### Computed change in volume per atom, maximum atomic spin moment and maximum gap near the Fermi level, point defects in crystals that contain fluorine

For 8 point defects in crystals that contain fluorine, the change in volume per atom, maximum atomic spin moment and maximum gap near the Fermi level below were calculated with PBEsol in Quantum ESPRESSO 7.5.

```
crystal	crystal structure	defect	change in volume (%)	max. spin moment of an atom (μB)	max. gap near the Fermi level (eV)
Cs2MgZnF6	Fm-3m	Li-doped, cell of 40 atoms	0.8	0.1	5.70
CaF2	fluorite	Se-doped, cell of 24 atoms	9.2	0.5	4.62
Rb2KAlF6	Fm-3m	Hg-doped, cell of 40 atoms	0.7	0.3	3.64
KBe2BO3F2	R32	S-doped, cell of 36 atoms	5.3	0.4	4.20
Rb2SiF6	Fm-3m	O-doped, cell of 36 atoms	0.5	0.7	5.55
PbF2	Immm	12.5% O, +1.6% biaxial strain in the (110) plane	-1.7	0.4	2.92
AlTlF4	P4/mmm	6.25% O	-0.9	0.6	3.19
PbClF	P4/nmm	S-doped, cell of 24 atoms	-0.2	0.6	2.54
```

Where the change in volume per atom is larger, the maximum gap near the Fermi level tends to be larger as well. Se-doped CaF2 and Li-doped Cs2MgZnF6 go against it. Although the change in volume per atom of Se-doped CaF2 (9.2 %) is larger than that of Li-doped Cs2MgZnF6 (0.8 %), its maximum gap near the Fermi level (4.62 eV) is smaller than the 5.70 eV of Li-doped Cs2MgZnF6. Se-doped CaF2 has the largest change in volume per atom in the table, 9.2 %. PbF2 with 12.5% O has the smallest change in volume per atom, -1.7 %.